Change in volume per atom, maximum gap near the Fermi level and distance to the site's neighbours of point defects in crystals that contain silicon

Below are calculated values of the change in volume per atom, maximum gap near the Fermi level and distance to the site's neighbours for 12 point defects in crystals that contain silicon, obtained with r2SCAN+D3(BJ) in the unnamed code.

```
crystal    crystal structure                      defect  change in volume (%)  max. gap near the Fermi level (eV)  mean distance to neighbours (Å)
InSiTe3                P-31m  Bi-doped, cell of 30 atoms                 -0.63                                0.23                           2.6532
YSiTe3                 P-31m  Sb-doped, cell of 30 atoms                 -0.59                                0.39                           2.5285
SiSe2                   Ibam  Sb-doped, cell of 48 atoms                  1.23                                1.17                           2.6148
Si2SnC3                   Cm  Al-doped, cell of 24 atoms                  1.09                                1.26                           2.0196
SiB3                    Imma  Bi-doped, cell of 64 atoms                  2.23                                1.36                           2.1997
CdSiP2                 I-42d  Ge-doped, cell of 32 atoms                  0.69                                1.57                           2.3175
CdCu2SiS4             Pmn2_1  Zn-doped, cell of 32 atoms                 -1.58                                1.60                           2.3601
SiC                   P6_3mc  Be-doped, cell of 48 atoms                 -0.22                                1.85                           1.9057
BeAg2SiS4                I-4  Sn-doped, cell of 40 atoms                  2.08                                2.24                           2.3962
In2Si2O7               Fd-3m   H-doped, cell of 44 atoms                 -0.06                                2.90                           2.0030
SiS2                    Ibam  Ga-doped, cell of 36 atoms                 -0.19                                3.08                           2.2732
Mg2SiGeN4               P2_1  Al-doped, cell of 32 atoms                  0.25                                3.72                           1.9105
```

Sorting the crystals by change in volume per atom gives no clear ordering of the distance to the site's neighbours. Of all the crystals listed, Bi-doped SiB3 has the largest change in volume per atom (2.23 %) and Zn-doped CdCu2SiS4 the smallest (-1.58 %).